Crystals of space group R-3c: maximum atomic spin moment and minimum direct gap

Listed below are 6 crystals of space group R-3c together with their maximum atomic spin moment and minimum direct gap. These values were obtained from calculations with r2SCAN+rVV10 performed in VASP. The calculations used structures that had previously been relaxed with r2SCAN. The mean atomic mass given in the table was not a result of the calculations but followed directly from the chemical formula.

| crystal | mean atomic mass (u) | max. spin moment of an atom (μB) | minimum direct gap (eV) |
|---|---|---|---|
| LaCrO3 | 48 | 2.7 | 2.41 |
| Cr2O3 | 30 | 2.8 | 2.54 |
| LaCrS3 | 57 | 2.9 | 0.77 |
| LaCrSe3 | 86 | 3.1 | 0.25 |
| FeBO3 | 23 | 4.1 | 1.67 |
| MnCO3 | 23 | 4.6 | 3.42 |

The largest minimum direct gap in the table was found for MnCO3 (3.42 eV), the smallest for LaCrSe3 (0.25 eV). The minimum direct gap and the mean atomic mass tended to move in opposite directions: where the minimum direct gap was larger, the mean atomic mass was usually lower. An exception to this tendency was Cr2O3: its minimum direct gap was larger than that of FeBO3 (2.54 eV against 1.67 eV), yet its mean atomic mass was higher (30 u against 23 u).